Calculations with PBEsol in VASP give the surface energy and work function shown here. The set holds 13 films with (11-20) faces that contain hafnium.

```
crystal         crystal structure    film  surface energy (J/m²)  work function (eV)
Hf4C3N(11-20)                R-3m   4.9 Å                  3.902                3.57
ZrHfC2(11-20)                R-3m   6.6 Å                  3.603                3.23
HfC(11-20)                 P6_3mc   9.5 Å                  2.156                3.23
Zr3Hf(11-20)                P-6m2   6.4 Å                  1.887                3.32
ZrHf2CN(11-20)                R3m   4.9 Å                  2.823                3.47
HfTa(11-20)                  R-3m  10.6 Å                  2.106                3.54
HfNiSi4(11-20)               R-3m   7.3 Å                  1.621                4.57
HfVN2(11-20)                P-6m2   7.3 Å                  2.436                3.90
SrHfSb2(11-20)               R-3m   6.3 Å                  0.925                3.66
HfTi2(11-20)                P-6m2   9.3 Å                  2.065                4.35
HfWN2(11-20)                P-6m2   4.4 Å                  2.821                4.07
ZrHf5(11-20)                P-6m2   7.9 Å                  2.002                3.21
HfBe2(11-20)               P6/mmm   5.6 Å                  2.701                4.35
```

Work function and surface energy do not follow each other in any clear way in this set. Split the table in two. The 4 crystals that contain carbon average 3.121 J/m² in surface energy, the others 2.063 J/m². Compare ZrHfC2(11-20) with ZrHf5(11-20). Their work function values, 3.23 eV and 3.21 eV, nearly match. Their surface energy values, 3.603 J/m² and 2.002 J/m², clearly do not. Of all the crystals here, Hf4C3N(11-20) has the highest surface energy. Its value is 3.902 J/m². The lowest surface energy is that of SrHfSb2(11-20), 0.925 J/m².